# Crystals of the ReO3 type that contain fluorine, calculated density and mean nearest-neighbour distance

The table lists the density and mean nearest-neighbour distance of 8 crystals of the ReO3 type that contain fluorine, calculated with PET-MAD-S 1.6 in UPET. Unlike the other columns, the mean atomic mass follows directly from the formula.

\begin{tabular}{lrrr}
\hline
crystal & density (g/cm³) & mean nearest-neighbour distance (Å) & mean atomic mass (u) \\
\hline
ScF3 & 2.59 & 2.015 & 25 \\
YF3 & 2.95 & 2.174 & 36 \\
AlF3 & 2.99 & 1.800 & 21 \\
SbF3 & 3.48 & 2.201 & 45 \\
GaF3 & 3.97 & 1.879 & 32 \\
InF3 & 4.04 & 2.066 & 43 \\
BiF3 & 4.73 & 2.268 & 66 \\
LuF3 & 5.02 & 2.124 & 58 \\
\hline
\end{tabular}

BiF3 shows the largest mean nearest-neighbour distance, 2.268 Å, while AlF3 shows the smallest mean nearest-neighbour distance, 1.800 Å. The mean atomic mass is mostly higher where the mean nearest-neighbour distance is larger, though not in every case. The tendency does not hold for ScF3 and GaF3. Although ScF3 has the larger mean nearest-neighbour distance, 2.015 Å compared with 1.879 Å, its mean atomic mass of 25 u is lower than the 32 u of GaF3.